### Crystals that contain indium: maximum atomic spin moment and formation energy

Below are the calculated maximum atomic spin moment and formation energy of 7 crystals that contain indium. All values were obtained with PBE in VASP.

```json
[
  {"crystal": "Mg3Mn3In2", "structure": "C2", "max. spin moment of an atom (μB)": 3.3, "formation energy (eV/atom)": 0.154},
  {"crystal": "Y4MnIn", "structure": "F-43m", "max. spin moment of an atom (μB)": 2.7, "formation energy (eV/atom)": -0.146},
  {"crystal": "Cr13Ga7In6", "structure": "R-3m", "max. spin moment of an atom (μB)": 2.5, "formation energy (eV/atom)": 0.154},
  {"crystal": "CaVIn9", "structure": "P6_3/mmc", "max. spin moment of an atom (μB)": 2.1, "formation energy (eV/atom)": 0.007},
  {"crystal": "Ca3InCo3", "structure": "Pm", "max. spin moment of an atom (μB)": 1.2, "formation energy (eV/atom)": 0.075},
  {"crystal": "TiGaInAs3", "structure": "P3m1", "max. spin moment of an atom (μB)": 0.8, "formation energy (eV/atom)": -0.231},
  {"crystal": "Ca3InNi3", "structure": "Pnma", "max. spin moment of an atom (μB)": 0.0, "formation energy (eV/atom)": -0.212}
]
```

The maximum atomic spin moment and the formation energy generally rise together across the table. Y4MnIn and Ca3InCo3 run against this tendency: Y4MnIn has the larger maximum atomic spin moment (2.7 μB against 1.2 μB), yet its formation energy is lower (-0.146 eV/atom against 0.075 eV/atom).